The densities of states near the Fermi level shown here for 12 crystals of space group P3m1 come from LDA calculations run in GPAW. Before these calculations, all structures were relaxed with r2SCAN+rVV10. No calculation is involved in the mean atomic mass, which is taken from the formula. Whether every crystal listed here can actually be made is not settled by these calculations. Some are known only on paper.

| crystal | mean atomic mass (u) | DOS within 0.2 eV of the Fermi level (states/eV per atom) |
|---|---|---|
| TaMoTeS3 | 83.45 | 0.458 |
| MoSnTeSe3 | 96.53 | 0.315 |
| Hf2TeS3 | 96.79 | 0.369 |
| HfNbTe3S | 114.38 | 0.635 |
| MoSnTe4 | 120.84 | 0.651 |
| TaWTeS3 | 98.09 | 0.449 |
| HfSi3Ge2C2 | 54.00 | 0.295 |
| InB3As2N2 | 40.64 | 0.136 |
| Ga4SbN3 | 55.33 | 0.135 |
| InBPN | 42.65 | 0.213 |
| GaB3As2N2 | 35.00 | 0.161 |
| MoSnS4 | 57.15 | 0.238 |

The highest density of states near the Fermi level in the table belongs to MoSnTe4 (0.651 states/eV per atom), the lowest to Ga4SbN3 (0.135 states/eV per atom). In most cases, the crystals whose mean atomic mass is higher also have a higher density of states near the Fermi level. Compared with TaMoTeS3, Hf2TeS3 has the higher mean atomic mass (96.79 u against 83.45 u), yet its density of states near the Fermi level, at 0.369 states/eV per atom against 0.458 states/eV per atom, is lower. Another such case involves Ga4SbN3 and InBPN. Although the mean atomic mass of Ga4SbN3 (55.33 u) is higher than that of InBPN (42.65 u), the density of states near the Fermi level of Ga4SbN3 is lower, at 0.135 states/eV per atom compared with 0.213 states/eV per atom. Of the crystals in the table, 6 contain tellurium. Their mean density of states near the Fermi level is 0.480 states/eV per atom, while the remaining ones average 0.196 states/eV per atom.